**Worked example with point defects in crystals that contain titanium and their defect formation energy and density of states near the Fermi level**

We calculated the defect formation energy and density of states near the Fermi level for 9 point defects in crystals that contain titanium and collected the results in the table below. The method was PBEsol, and the program was SIESTA.

```
crystal,crystal structure,defect,defect formation energy (eV),DOS within 0.4 eV of the Fermi level (states/eV per atom)
TiVO4,Cmmm,"Ti vacancy, cell of 23 atoms",7.971,0.048
TiAs,P6_3/mmc,"As vacancy (site 2 of 2), cell of 31 atoms",3.836,0.581
TiMoCN,P3m1,"Mo vacancy (next to 3 C and 3 N), cell of 31 atoms",5.364,0.486
Hf2TiNiSi8,Pm,"Hf interstitial, cell of 25 atoms",2.346,0.383
Ti3AlO6,R3,"Ti vacancy (site 3 of 3), cell of 39 atoms",1.938,0.520
Ti5C2N3,C2/m,"N vacancy (site 2 of 2), cell of 29 atoms",3.253,0.314
Ti2NbMoN4,P3m1,"N vacancy (next to 3 Nb and 3 Ti), cell of 31 atoms",4.141,0.531
TiBe12,I4/mmm,"Be vacancy (12-fold site), cell of 25 atoms",1.991,0.217
TiTaAl6,Cmmm,"Ta vacancy, cell of 31 atoms",2.200,0.333
```

In this set of crystals, the density of states near the Fermi level told us little about the defect formation energy. We saw no clear pattern between them. Of all the crystals, the Ti vacancy in TiVO4 had the highest defect formation energy (7.971 eV), while the Ti vacancy in Ti3AlO6 had the lowest (1.938 eV).

All defects were treated as neutral, and their energies were given for atoms exchanged with the pure elements.